Calculated volume per atom and density: crystals with the rock-salt structure

Here 6 crystals with the rock-salt structure are listed with volume per atom and density. These values were calculated in UPET with PET-OMat-S. Unlike the other columns, the mean atomic mass follows directly from the formula.

| crystal | volume per atom (Å³) | density (g/cm³) | mean atomic mass (u) |
|---|---|---|---|
| YSb | 29.91 | 5.8 | 105.3 |
| YN | 14.74 | 5.8 | 51.5 |
| YAs | 24.77 | 5.5 | 81.9 |
| TaSi | 17.11 | 10.1 | 104.5 |
| VB | 9.83 | 5.2 | 30.9 |
| YP | 22.81 | 4.4 | 59.9 |

A higher mean atomic mass mostly goes with a larger volume per atom. This is a tendency, not a strict rule. One exception is TaSi. Its mean atomic mass of 104.5 u exceeds the 81.9 u of YAs. Its volume per atom, 17.11 Å³, is nevertheless smaller than the 24.77 Å³ of YAs. The volume per atom rises steadily along YN 14.74 Å³, YP 22.81 Å³, YAs 24.77 Å³, YSb 29.91 Å³. In this series one element moves down its group. For YSb the mean atomic mass is 105.3 u, close to the 104.5 u of TaSi. The volume per atom of YSb, 29.91 Å³, differs clearly from the 17.11 Å³ of TaSi.